For this exercise we take 13 oxygen interstitials and tabulate their maximum gap near the Fermi level and defect formation energy. Every value was calculated with PBE, using SIESTA.

```
crystal    crystal structure                                                                   defect  max. gap near the Fermi level (eV)  defect formation energy (eV)
GeO2                P4_2/mnm  O interstitial, −2% biaxial strain in the (001) plane, cell of 25 atoms                               1.283                           6.1
Ga2O3                   C2/m                                         O interstitial, cell of 31 atoms                               1.672                           5.2
Na2SO4                  Fddd                                         O interstitial, cell of 29 atoms                               3.867                           2.1
Al2SiO5                 Pnnm                                         O interstitial, cell of 33 atoms                               2.962                           2.0
MgAlInO4                 R3m                                         O interstitial, cell of 29 atoms                               1.911                           1.8
SiSn3O8                 Cmmm                                         O interstitial, cell of 25 atoms                               0.735                           1.8
Ba2ZrTiO6              Fm-3m                                         O interstitial, cell of 31 atoms                               2.242                           1.4
YTaO4                   P2/c                                         O interstitial, cell of 25 atoms                               3.805                           1.1
LiH2BrO                 Cmcm                                         O interstitial, cell of 41 atoms                               2.524                           0.5
ZnGeN2                  R-3m                                         O interstitial, cell of 29 atoms                               1.742                           0.3
MgCdS2                  P3m1                                         O interstitial, cell of 37 atoms                               1.984                          −0.5
InAu7O4                 C2/m                                         O interstitial, cell of 37 atoms                               0.363                          −0.7
AlIn3P4                P-4m2                                         O interstitial, cell of 33 atoms                               1.039                          −2.1
```

Knowing the defect formation energy of a crystal in this table tells us little about its maximum gap near the Fermi level.

We treat the defects as neutral and quote their energies for exchange of atoms with the pure elements.